Calculations with PBEsol in VASP were carried out for 9 crystals of space group P4/nmm that contain nitrogen. The resulting basal-plane Drude plasma energy and lattice parameter c are summarized in the table.

```
crystal  basal-plane Drude plasma energy (eV)  c (Å)
TaNbN                                    6.27  7.911
TaRuN                                    6.31  7.868
MoSbN                                    1.88  8.589
TaVN                                     5.77  7.366
VWN                                      7.60  7.406
TiWN                                     6.20  7.706
NbRuN                                    5.17  8.415
RuMoN                                    5.31  7.889
ZrWN                                     4.48  9.470
```

The basal-plane Drude plasma energy is highest for VWN (7.60 eV) and lowest for MoSbN (1.88 eV). An inverse relation between lattice parameter c and basal-plane Drude plasma energy is seen: the crystals with a larger lattice parameter c mostly show a lower basal-plane Drude plasma energy. The tendency does not hold for TaRuN and TaVN. With a lattice parameter c of 7.868 Å, TaRuN exceeds TaVN (7.366 Å), but its basal-plane Drude plasma energy, 6.31 eV, is higher than that of TaVN, 5.77 eV.